Each row of the table is one of 10 films that contain selenium. The surface energy and mean nearest-neighbour distance are given for each. The calculations used MACE-MPA-0 and were run in MACE 0.3.16.

| crystal | crystal structure | film | surface energy (J/m²) | mean nearest-neighbour distance (Å) |
|---|---|---|---|---|
| FeSe(11-20) | NiAs type | 3.8 Å | 0.1 | 2.475 |
| Cd5Te4Se(100) | I-4m2 | 4.5 Å | 0.2 | 2.743 |
| PbSe(001) | rock salt | 12.4 Å | 0.2 | 2.896 |
| Sb4Te5Se(010) | Cm | 4.2 Å | 0.2 | 2.752 |
| SnPb4Te2Se3(11-20) | R3m | 8.9 Å | 0.2 | 2.920 |
| SnSe(001) | rock salt | 9.0 Å | 0.2 | 2.943 |
| Pb6Se5S(010) | C2/m | 19.7 Å | 0.3 | 2.972 |
| Ta4GaSe8(001) | F-43m | 15.5 Å | 0.3 | 2.518 |
| BaPSe3(010) | P2_1/c | 16.3 Å | 0.3 | 2.444 |
| NaCuSe(100) | P4/nmm | 6.0 Å | 0.4 | 2.584 |

In this set, Pb6Se5S(010) has the largest mean nearest-neighbour distance: 2.972 Å. BaPSe3(010) lies at the other end, with 2.444 Å. Look at the surface energy and mean nearest-neighbour distance columns side by side. No clear trend appears in this set.